**Calculated net spin moment per atom, mean nearest-neighbour distance and surface energy for films with (010) faces that contain cobalt**

Below are 9 films with (010) faces that contain cobalt. For each one, the table gives net spin moment per atom, mean nearest-neighbour distance and surface energy. The values come from PBEsol calculations in GPAW.

| crystal | crystal structure | film | net moment per atom (μB) | mean nearest-neighbour distance (Å) | surface energy (J/m²) |
|---|---|---|---|---|---|
| FeCo(010) | Cmmm | 10.0 Å | 2.190 | 2.3955 | 2.6 |
| MnCoSi(010) | Pnma | 3.6 Å | 1.466 | 2.3424 | 2.5 |
| FeCoB(010) | Ima2 | 5.0 Å | 1.052 | 1.9918 | 3.6 |
| AlCo2Ir(010) | Immm | 8.2 Å | 0.823 | 2.4552 | 2.1 |
| FeCoB2(010) | Pmc2_1 | 3.9 Å | 0.768 | 1.8615 | 3.3 |
| Co2Ge(010) | Pnma | 5.7 Å | 0.727 | 2.3792 | 2.1 |
| CdCoF4(010) | Cmmm | 6.9 Å | 0.500 | 2.0674 | 0.4 |
| MgCoF4(010) | Cmmm | 6.6 Å | 0.500 | 1.9537 | 0.6 |
| InCoAuBi(010) | Pmn2_1 | 14.2 Å | 0.081 | 2.6441 | 1.0 |

As a rule, a larger net spin moment per atom comes with a higher surface energy. The rule is not strict. FeCo(010) and FeCoB(010) are one exception. The net spin moment per atom of FeCo(010) is larger (2.190 μB against 1.052 μB). But its surface energy is lower (2.6 J/m² against 3.6 J/m²). The largest net spin moment per atom in the table belongs to FeCo(010). The smallest belongs to InCoAuBi(010). For the 3 crystals that contain iron, the mean net spin moment per atom comes to 1.337 μB. For all other crystals, it comes to 0.683 μB.